The table below lists the elastic constant C33, density and longitudinal speed of sound of 10 crystals that contain vanadium, all calculated with PBEsol in VASP.

| crystal | structure | C33 (GPa) | density (g/cm³) | longitudinal speed of sound (km/s) |
|---|---|---|---|---|
| LaVBN | P4/nmm | 296.8 | 6.46 | 6.15 |
| VRh | P4/mmm | 405.3 | 9.68 | 6.45 |
| HfVN2 | P-6m2 | 631.7 | 10.83 | 6.85 |
| VSi2 | P6_422 | 468.1 | 4.76 | 9.14 |
| VAg3 | P4/mmm | 173.6 | 9.77 | 4.28 |
| NbVN2 | P-6m2 | 852.6 | 7.46 | 9.38 |
| YVAl6 | I4mm | 182.8 | 3.74 | 7.25 |
| VWSi4 | P4/mmm | 492.9 | 7.42 | 7.73 |
| VIr | P4/mmm | 441.6 | 14.99 | 5.66 |
| LuVS4 | I4_1/amd | 132.4 | 4.38 | 4.67 |

- The longitudinal speed of sound and the elastic constant C33 go roughly hand in hand: a higher longitudinal speed of sound usually comes with a higher elastic constant C33.
- YVAl6 and VIr go against this trend. YVAl6 has the higher longitudinal speed of sound of the two (7.25 km/s against 5.66 km/s), yet its elastic constant C33, 182.8 GPa, is lower than that of VIr, 441.6 GPa.
- One more exception involves VSi2 and HfVN2. If we compare the two, the longitudinal speed of sound of VSi2 is higher, 9.14 km/s against 6.85 km/s. Its elastic constant C33, however, is lower: 468.1 GPa for VSi2 and 631.7 GPa for HfVN2.
- The elastic constant C33 ranges from 132.4 GPa for LuVS4 to 852.6 GPa for NbVN2.